Below are linear thermal expansion coefficient at 300 K, Poisson's ratio and mean nearest-neighbour distance of 14 elemental crystals, calculated with PBEsol using VASP.

| crystal | linear thermal expansion at 300 K (×10⁻⁶/K) | Poisson's ratio | mean nearest-neighbour distance (Å) |
|---|---|---|---|
| Au (hcp) | 15 | 0.4183 | 2.86 |
| Pt (fcc) | 8 | 0.3949 | 2.77 |
| Pb (hcp) | 26 | 0.3894 | 3.44 |
| Li (bcc) | 39 | 0.3646 | 2.97 |
| Cu (P6_3/mmc) | 14 | 0.3457 | 2.52 |
| Bi (R-3m) | 10 | 0.3337 | 3.08 |
| Ti (hcp) | 7 | 0.3319 | 2.84 |
| Tc (fcc) | 8 | 0.2989 | 2.71 |
| Tc (hcp) | 7 | 0.2983 | 2.69 |
| Ir (R-3m) | 6 | 0.2880 | 2.70 |
| Ti (P6/mmm) | 8 | 0.2719 | 2.67 |
| Ru (hcp) | 6 | 0.2436 | 2.63 |
| Ge (Cmcm) | 5 | 0.2364 | 2.45 |
| B (R-3m) | 3 | 0.1437 | 1.72 |

A larger linear thermal expansion coefficient at 300 K usually goes with a higher Poisson's ratio. Cu breaks the pattern relative to Pt, with a larger linear thermal expansion coefficient at 300 K (14 ×10⁻⁶/K vs 8 ×10⁻⁶/K) but a lower Poisson's ratio (0.3457 vs 0.3949).